**Maximum shift of a host atom, defect formation energy and gap between filled and empty levels of point defects in crystals that contain gallium**

The table lists maximum shift of a host atom, defect formation energy and gap between filled and empty levels for 16 point defects in crystals that contain gallium, calculated at the PBE+D3(BJ) level with the unnamed plane-wave code.

| crystal | crystal structure | defect | max. shift of a host atom (Å) | defect formation energy (eV) | gap between filled and empty levels (eV) |
|---|---|---|---|---|---|
| Ga3InS4 | P3m1 | S vacancy (site 3 of 4), cell of 31 atoms | 0.164 | 3.2 | 0.51 |
| Ga4TeSe3 | P3m1 | Se vacancy (site 3 of 3), cell of 31 atoms | 0.194 | 3.1 | 0.23 |
| Ga3InSe4 | P2_1/m | Ga vacancy (site 2 of 3), cell of 31 atoms | 1.003 | 2.8 | 0.00 |
| GaIn3Se2S2 | P3m1 | Se vacancy (site 2 of 2), +1.5% biaxial strain in the (0001) plane, cell of 31 atoms | 0.271 | 2.2 | 0.39 |
| Ga3InTeSe3 | P3m1 | Te-on-In antisite, −0.75% biaxial strain in the (0001) plane, cell of 32 atoms | 1.128 | 2.1 | 0.00 |
| Ga8Se5S3 | P3m1 | Ga interstitial, cell of 49 atoms | 0.285 | 1.7 | 0.00 |
| GaS | R-3m | Ga vacancy, +2.4% biaxial strain in the (0001) plane, cell of 51 atoms | 1.198 | 1.1 | 0.00 |
| GaIn3Te2Se2 | P3m1 | Ga interstitial, cell of 33 atoms | 0.188 | 1.0 | 0.00 |
| GaTlSeS | P3m1 | Se vacancy (next to 3 Tl), cell of 31 atoms | 1.008 | 0.9 | 0.16 |
| GaSe | R3m | Se interstitial, +2% biaxial strain in the (0001) plane, cell of 65 atoms | 1.054 | 0.7 | 0.25 |
| Ga3InTe2Se2 | P3m1 | In-on-Ga antisite (next to 1 Ga and 3 Te), cell of 32 atoms | 0.192 | 0.3 | 0.07 |
| GaInSeS | P3m1 | Se-on-S antisite (next to 3 In), cell of 32 atoms | 0.030 | 0.3 | 0.51 |
| GaIn3Se3S | P3m1 | Se-on-S antisite, cell of 32 atoms | 0.040 | 0.2 | 0.39 |
| GaIn3TeSe3 | P3m1 | In-on-Ga antisite, cell of 32 atoms | 0.213 | 0.2 | 0.35 |
| Ga3InSe2S2 | P3m1 | S-on-Se antisite (site 1 of 2), cell of 32 atoms | 0.036 | -0.3 | 0.92 |
| Ga2In2TeSe3 | Cm | Se-on-Te antisite, +1% biaxial strain in the (100) plane, cell of 32 atoms | 0.087 | -0.4 | 0.18 |

Among these crystals, the Ga vacancy in GaS shows the largest maximum shift of a host atom and the Se-on-S antisite in GaInSeS the smallest, with 1.198 Å and 0.030 Å. Crystals with a larger maximum shift of a host atom mostly have a smaller gap between filled and empty levels.

An exception is the Se interstitial in GaSe: its maximum shift of a host atom is larger than that of the Ga interstitial in GaIn3Te2Se2 (1.054 Å against 0.188 Å), yet its gap between filled and empty levels is larger (0.25 eV against 0.00 eV). Crystals that contain indium (11 in total) average 0.305 Å in maximum shift of a host atom, the others 0.748 Å.